For 10 crystals of space group P2_1/c, the minimum direct gaps given here were obtained from PBE calculations carried out with VASP. Unlike the other columns, the mean atomic mass is derived from the formula rather than calculated.

```json
[
  {"crystal": "CsBi", "minimum direct gap (eV)": 0.301, "mean atomic mass (u)": 171},
  {"crystal": "CuTe2Br", "minimum direct gap (eV)": 0.835, "mean atomic mass (u)": 100},
  {"crystal": "CaMgTe4", "minimum direct gap (eV)": 1.517, "mean atomic mass (u)": 96},
  {"crystal": "SrLiSbS3", "minimum direct gap (eV)": 1.612, "mean atomic mass (u)": 52},
  {"crystal": "NbNO", "minimum direct gap (eV)": 1.780, "mean atomic mass (u)": 41},
  {"crystal": "SrPSe3", "minimum direct gap (eV)": 2.127, "mean atomic mass (u)": 71},
  {"crystal": "Y2ZrZnO6", "minimum direct gap (eV)": 2.811, "mean atomic mass (u)": 43},
  {"crystal": "Ca3WO6", "minimum direct gap (eV)": 3.373, "mean atomic mass (u)": 40},
  {"crystal": "LaScAl2O6", "minimum direct gap (eV)": 3.838, "mean atomic mass (u)": 33},
  {"crystal": "CsHSO4", "minimum direct gap (eV)": 5.397, "mean atomic mass (u)": 33}
]
```

The minimum direct gap and the mean atomic mass tend to move in opposite directions: where the minimum direct gap is larger, the mean atomic mass is mostly lower. This is not without exceptions. SrPSe3, whose minimum direct gap of 2.127 eV is larger than that of SrLiSbS3 (1.612 eV), has a mean atomic mass of 71 u, which is higher than the 52 u of SrLiSbS3. Among the 5 crystals that contain oxygen, the minimum direct gap averages 3.440 eV, whereas the others give a mean of 1.278 eV. The minimum direct gap is largest for CsHSO4, at 5.397 eV, and smallest for CsBi, at 0.301 eV.